### Computed band gap, ionisation energy, electron affinity and surface energy in films that contain tellurium

This table summarizes calculated values of band gap, ionisation energy, electron affinity and surface energy for 12 films that contain tellurium. Each value comes from PBEsol, as implemented in Quantum ESPRESSO.

```
crystal             crystal structure    film  band gap (eV)  ionisation energy (eV)  electron affinity (eV)  surface energy (J/m²)
MgTe(10-10)                  wurtzite   4.0 Å            2.9                     5.8                     3.0                  0.302
Zn2TeSe(100)                   Pmn2_1   6.2 Å            2.2                     5.7                     3.5                  0.320
AlCuTe2(110)                    I-42d   4.2 Å            1.7                     5.5                     3.7                  0.366
Cd3Te2Se(100)                   I-4m2   9.0 Å            1.3                     5.3                     4.1                  0.275
Cd2Hg2Te3Se(11-20)               P3m1   9.1 Å            1.0                     5.3                     4.3                  0.170
Zn5TeSe2S2(100)                  Imm2   6.0 Å            1.4                     5.2                     3.8                  0.438
HgCdTe2(11-20)                   P3m1  11.5 Å            0.9                     5.1                     4.2                  0.190
Zn5TeSeS3(010)                   Imm2   3.9 Å            1.8                     5.1                     3.3                  0.350
Zn3Hg2Te5(100)                  I-4m2   6.6 Å            1.0                     4.9                     3.9                  0.282
TaBiTe4(100)                   Pmn2_1   5.8 Å            0.3                     4.8                     4.5                  0.401
PtTe2(10-10)                CdI2 type   3.5 Å            0.4                     4.7                     4.3                  0.425
RbHfAgTe3(010)                 P2_1/m   8.3 Å            1.2                     4.6                     3.5                  0.341
```

- The band gap ranges from 0.3 eV for TaBiTe4(100) to 2.9 eV for MgTe(10-10).
- In most cases, a crystal with a larger electron affinity than another has a smaller band gap.
- Among the departures from this tendency is Zn5TeSe2S2(100). Its electron affinity of 3.8 eV exceeds the 3.5 eV of RbHfAgTe3(010), whereas its band gap (1.4 eV) is larger than the 1.2 eV found for RbHfAgTe3(010).